**Tungsten vacancies in crystals that contain nitrogen: defect formation energy, outward shift of the neighbours and density of states near the Fermi level**

This table collects calculated defect formation energy, outward shift of the neighbours and density of states near the Fermi level for 14 tungsten vacancies in crystals that contain nitrogen, obtained with PBEsol in the unnamed code.

| crystal | crystal structure | defect | defect formation energy (eV) | mean outward shift of neighbours (Å) | DOS within 0.4 eV of the Fermi level (states/eV per atom) |
|---|---|---|---|---|---|
| Ru2WN3 | P3m1 | W vacancy (site 2 of 2), cell of 47 atoms | 2.2 | −0.087 | 0.6 |
| RuWN | P4/nmm | W vacancy, cell of 23 atoms | −0.5 | −0.040 | 0.5 |
| WMoN2 | P3m1 | W vacancy (site 1 of 2), cell of 31 atoms | 0.3 | −0.009 | 0.4 |
| CrW3C2N2 | Fmm2 | W vacancy (next to 4 C and 2 N), −2.4% biaxial strain in the (001) plane, cell of 23 atoms | 3.7 | 0.010 | 0.3 |
| TaW7N8 | Pm | W vacancy (site 2 of 7), cell of 31 atoms | −2.1 | 0.046 | 0.4 |
| WN | wurtzite | W vacancy, cell of 35 atoms | 1.9 | 0.049 | 0.6 |
| AlW2N | P6_3/mmc | W vacancy, cell of 31 atoms | 0.2 | 0.050 | 0.6 |
| VWN2 | Imm2 | W vacancy, cell of 31 atoms | 0.5 | 0.054 | 0.3 |
| TaWN2 | P-6m2 | W vacancy, cell of 35 atoms | −1.9 | 0.055 | 0.2 |
| W2MoN3 | P-6m2 | W vacancy, +2% biaxial strain in the (0001) plane, cell of 23 atoms | −1.2 | 0.058 | 0.5 |
| W3Mo2N5 | Cm | W vacancy (site 3 of 3), cell of 29 atoms | −1.7 | 0.060 | 0.4 |
| CrW2MoN4 | Cm | W vacancy (site 2 of 2), cell of 23 atoms | −0.5 | 0.072 | 0.4 |
| NbW2CN2 | C2 | W vacancy, cell of 23 atoms | 1.8 | 0.111 | 0.2 |
| Nb2WCN2 | Amm2 | W vacancy, cell of 29 atoms | 2.0 | 0.123 | 0.3 |

The highest defect formation energy belongs to the W vacancy in CrW3C2N2, at 3.7 eV, while the W vacancy in TaW7N8 has the lowest, at −2.1 eV. In this table, the defect formation energy and the outward shift of the neighbours show no clear relation. The 3 crystals that contain carbon have a mean defect formation energy of 2.5 eV, while the others have one of −0.3 eV.

All defects are neutral. Their energies refer to atoms exchanged with the pure elements.